The table lists the density and Fermi velocity of 15 crystals that contain phosphorus, as calculated with SCAN in VASP.

```json
[
  {"crystal": "NaP", "structure": "P4/mmm", "density (g/cm³)": 2.6, "mean Fermi velocity (×10⁵ m/s)": 11.381},
  {"crystal": "AlP", "structure": "WC type", "density (g/cm³)": 2.9, "mean Fermi velocity (×10⁵ m/s)": 12.508},
  {"crystal": "AlP", "structure": "rock salt", "density (g/cm³)": 3.0, "mean Fermi velocity (×10⁵ m/s)": 6.401},
  {"crystal": "ScP2", "structure": "P6/mmm", "density (g/cm³)": 3.5, "mean Fermi velocity (×10⁵ m/s)": 8.766},
  {"crystal": "PO2", "structure": "fluorite", "density (g/cm³)": 4.0, "mean Fermi velocity (×10⁵ m/s)": 5.213},
  {"crystal": "Sc2PSe", "structure": "R-3m", "density (g/cm³)": 4.2, "mean Fermi velocity (×10⁵ m/s)": 5.659},
  {"crystal": "InPS2", "structure": "P-6m2", "density (g/cm³)": 4.3, "mean Fermi velocity (×10⁵ m/s)": 6.295},
  {"crystal": "InAgPCl", "structure": "P-6m2", "density (g/cm³)": 4.7, "mean Fermi velocity (×10⁵ m/s)": 5.562},
  {"crystal": "SnP", "structure": "rock salt", "density (g/cm³)": 5.8, "mean Fermi velocity (×10⁵ m/s)": 14.685},
  {"crystal": "NbP", "structure": "rock salt", "density (g/cm³)": 6.3, "mean Fermi velocity (×10⁵ m/s)": 7.247},
  {"crystal": "InAuP2", "structure": "P-4m2", "density (g/cm³)": 7.0, "mean Fermi velocity (×10⁵ m/s)": 6.689},
  {"crystal": "MoP", "structure": "WC type", "density (g/cm³)": 7.4, "mean Fermi velocity (×10⁵ m/s)": 6.590},
  {"crystal": "TaVP2", "structure": "Imm2", "density (g/cm³)": 8.5, "mean Fermi velocity (×10⁵ m/s)": 2.705},
  {"crystal": "TaP2", "structure": "P6/mmm", "density (g/cm³)": 9.3, "mean Fermi velocity (×10⁵ m/s)": 7.525},
  {"crystal": "WP", "structure": "WC type", "density (g/cm³)": 12.5, "mean Fermi velocity (×10⁵ m/s)": 7.250}
]
```

SnP shows the highest Fermi velocity of the table and TaVP2 the lowest. The density and the Fermi velocity do not appear to be related in any clear way here.